Listed below are density, maximum atomic spin moment and mean nearest-neighbour distance for 14 crystals that contain nickel. None of the values is measured, since all come from PBEsol calculations in VASP.

| crystal | density (g/cm³) | max. spin moment of an atom (μB) | mean nearest-neighbour distance (Å) |
|---|---|---|---|
| FeNiB2 (P2_1/c) | 7.343 | 0.21 | 1.9434 |
| Fe7Ni (P-6m2) | 9.379 | 1.01 | 2.3803 |
| CoNiPd2 (P-6m2) | 10.764 | 1.94 | 2.5834 |
| MnFeNi2 (P-6m2) | 9.064 | 2.26 | 2.4372 |
| Fe2Co3Ni (Pmm2) | 9.014 | 2.52 | 2.4576 |
| FeCoNi2 (Pmma) | 9.133 | 2.69 | 2.4501 |
| TiFeNi3Pd3 (P-4m2) | 9.823 | 3.14 | 2.5636 |
| Mn2FeCoNi12 (I4/mmm) | 9.025 | 3.21 | 2.4519 |
| MnNi6Pt (Fm-3m) | 11.047 | 3.43 | 2.5199 |
| FeNi2O3 (P-3m1) | 6.757 | 3.49 | 2.0766 |
| MnInNiAu (P4/nmm) | 11.412 | 3.63 | 2.6670 |
| Ba2FeNiF8 (Cm) | 5.135 | 3.76 | 2.1040 |
| SmNi2Si3 (P6/mmm) | 6.875 | 5.34 | 2.4828 |
| GdMg2Ni9 (R-3m) | 7.885 | 6.81 | 2.4750 |

Of the crystals listed, MnInNiAu has the largest mean nearest-neighbour distance, at 2.6670 Å. The smallest mean nearest-neighbour distance belongs to FeNiB2, at 1.9434 Å. Crystals with a higher density tend to have a larger mean nearest-neighbour distance. Fe7Ni runs against this tendency when compared with SmNi2Si3. Its density is higher, with 9.379 g/cm³ as opposed to 6.875 g/cm³. Its mean nearest-neighbour distance, however, is smaller, with 2.3803 Å as opposed to 2.4828 Å. The comparison of MnFeNi2 with GdMg2Ni9 gives a further counterexample. Although MnFeNi2 has a higher density than GdMg2Ni9 (9.064 g/cm³ against 7.885 g/cm³), its mean nearest-neighbour distance is smaller (2.4372 Å against 2.4750 Å).